## Tellurium vacancies in crystals that contain tellurium: gap between filled and empty levels and defect formation energy

VASP calculations at the PBE level were carried out for 10 tellurium vacancies in crystals that contain tellurium, and the resulting gap between filled and empty levels and defect formation energy are tabulated below.

```
crystal      crystal structure                                                               defect  gap between filled and empty levels (eV)  defect formation energy (eV)
HfTeS                        –                                  Te vacancy, sheet, cell of 35 atoms                                      0.00                           2.2
Ge4SnTe4S                   Cm                           Te vacancy (site 1 of 4), cell of 29 atoms                                      0.02                           1.9
GeBi2Te4                     –          Te vacancy (next to 3 Bi and 3 Ge), sheet, cell of 27 atoms                                      0.15                           1.6
Rb2TeCl6                 Fm-3m                                         Te vacancy, cell of 35 atoms                                      0.18                           6.6
Pt2TeSe3                     –                                  Te vacancy, sheet, cell of 23 atoms                                      0.22                           1.6
Sb4Te5Se                    Cm                           Te vacancy (site 5 of 5), cell of 29 atoms                                      0.31                           1.4
GeSb2Te2Se2                  –                    Te vacancy (3-fold site), sheet, cell of 27 atoms                                      0.48                           1.2
Cs3TeF                   Pm-3m                                         Te vacancy, cell of 34 atoms                                      0.50                           3.8
Ga2TeSe                      –                    Te vacancy (site 3 of 3), sheet, cell of 35 atoms                                      1.14                           2.1
ZnTe                      Imm2  Te vacancy, −3% biaxial strain in the (110) plane, cell of 31 atoms                                      1.51                           2.6
```

No clear relation between the gap between filled and empty levels and the defect formation energy is apparent in this table. The largest gap between filled and empty levels in the table is found for the Te vacancy in ZnTe (1.51 eV), the smallest for the Te vacancy in HfTeS (0.00 eV).